# Band gap and volume per atom of selected crystals that contain sulfur

The band gap and volume per atom of 14 crystals that contain sulfur were calculated with PBEsol+D3, using SIESTA 5.4.2, and are collected in the table. The mean atomic mass needs no calculation beyond the formula itself.

<table>
<tr><th>crystal</th><th>mean atomic mass (u)</th><th>band gap (eV)</th><th>volume per atom (Å³)</th></tr>
<tr><td>MgS (wurtzite)</td><td>28.2</td><td>3.38</td><td>22.62</td></tr>
<tr><td>NaHS (P2_1/m)</td><td>18.7</td><td>3.25</td><td>16.00</td></tr>
<tr><td>RbHS (P2_1/m)</td><td>39.5</td><td>3.06</td><td>24.97</td></tr>
<tr><td>Mg2SeS (P3m1)</td><td>39.9</td><td>2.85</td><td>24.26</td></tr>
<tr><td>Lu2S3 (R-3c)</td><td>89.2</td><td>2.15</td><td>22.68</td></tr>
<tr><td>Zn5Se2S3 (R3m)</td><td>58.1</td><td>1.72</td><td>20.31</td></tr>
<tr><td>AlAgS2 (R-3m)</td><td>49.7</td><td>1.53</td><td>18.99</td></tr>
<tr><td>GaS (P6_3/mmc)</td><td>50.9</td><td>1.35</td><td>20.86</td></tr>
<tr><td>Al2SeS (P6_3mc)</td><td>41.2</td><td>1.05</td><td>22.73</td></tr>
<tr><td>Zn4TeS3 (P3m1)</td><td>60.7</td><td>0.41</td><td>20.61</td></tr>
<tr><td>In4Se3S (P2_1)</td><td>91.0</td><td>0.25</td><td>24.63</td></tr>
<tr><td>Hg5Se2S3 (R3m)</td><td>125.7</td><td>0.00</td><td>26.47</td></tr>
<tr><td>Hg4Te3S (Pmm2)</td><td>152.2</td><td>0.00</td><td>31.29</td></tr>
<tr><td>Cd2SeS (P4/mmm)</td><td>84.0</td><td>0.00</td><td>20.87</td></tr>
</table>

There is a general tendency for the mean atomic mass to decrease as the band gap increases. Compare Lu2S3 with Al2SeS: the band gap is 2.15 eV and 1.05 eV respectively, so Lu2S3 has the larger band gap, yet its mean atomic mass is higher (89.2 u against 41.2 u).